### Calculated values of distance to the site's neighbours, gap between filled and empty levels and change in volume per atom for point defects in crystals that contain titanium

Calculations with r2SCAN in the unnamed code yield the distance to the site's neighbours, gap between filled and empty levels and change in volume per atom for 11 point defects in crystals that contain titanium. These values make up the table.

| crystal | crystal structure | defect | mean distance to neighbours (Å) | gap between filled and empty levels (eV) | change in volume (%) |
|---|---|---|---|---|---|
| TiZnO3 | R-3 | 25% Cd | 2.280 | 3.501 | 3.56 |
| SrTi2PbO6 | Pmm2 | Sn-doped, cell of 40 atoms | 2.046 | 2.675 | 0.84 |
| SrTiO3 | I4/mcm | Ge-doped, cell of 40 atoms | 1.910 | 2.356 | −0.95 |
| ZrTi3O8 | C222 | S-doped, cell of 36 atoms | 2.380 | 2.331 | 2.68 |
| Sr2TiO4 | I4/mmm | 12.5% Se | 3.003 | 2.230 | 28.38 |
| Ti3PbO7 | P2_1/m | Sn-doped, cell of 44 atoms | 2.402 | 1.716 | −0.41 |
| CaTiGeO5 | C2/c | Cl-doped, cell of 32 atoms | 2.173 | 0.085 | 3.25 |
| Ba2ZrTiO6 | Fm-3m | Cl-doped, cell of 40 atoms | 2.361 | 0.000 | 3.36 |
| Ti2FeCuO6 | R3 | Ta-doped, cell of 40 atoms | 1.993 | 0.000 | 1.60 |
| Zr2HfTiO8 | I-4 | In-doped, cell of 48 atoms | 2.097 | 0.000 | 0.68 |
| Sr2Ti3O8 | C2/m | Ta-doped, cell of 26 atoms | 2.006 | 0.000 | 1.81 |

Similar distances to the site's neighbours need not mean similar gaps between filled and empty levels. For S-doped ZrTi3O8 and Cl-doped Ba2ZrTiO6 the distance to the site's neighbours is 2.380 Å and 2.361 Å, while the gap between filled and empty levels is 2.331 eV and 0.000 eV. In these data, the distance to the site's neighbours and the gap between filled and empty levels appear unrelated.